Table of band gap, effective electron mass and effective hole mass for crystals that contain indium

This table gives calculated band gap, effective electron mass and effective hole mass for 7 crystals that contain indium. The method is PW91, and the program is FLEUR MaX-R8.1. The structures used here come from an earlier relaxation with PBE. Mean atomic masses are given by the formula of each crystal and are not results of the calculations.

```
crystal	band gap (eV)	electron mass (mₑ)	mean atomic mass (u)	hole mass (mₑ)
Sc2Al3In3N8 (Cmm2)	1.56	0.3	39.21	0.855
YSc2InN4 (R3m)	0.80	0.4	43.71	0.425
Y2GaInN4 (P-42m)	0.46	0.2	52.30	1.719
Y2Sc4AlInN8 (P-1)	0.68	0.4	38.22	0.499
ScInN2 (Fd-3m)	1.56	0.2	46.95	0.644
Y2ScInN4 (C2/m)	0.98	0.4	49.20	0.654
Sc5In2N7 (R-3m)	0.79	0.5	39.46	0.407
```

The effective hole mass ranges from 0.407 mₑ for Sc5In2N7 to 1.719 mₑ for Y2GaInN4. Crystals with a larger effective hole mass mostly have a smaller effective electron mass. Sc2Al3In3N8 and ScInN2 go against the tendency. With 0.855 mₑ against 0.644 mₑ, the effective hole mass of Sc2Al3In3N8 is larger, while its effective electron mass, 0.3 mₑ, is larger than that of ScInN2, 0.2 mₑ.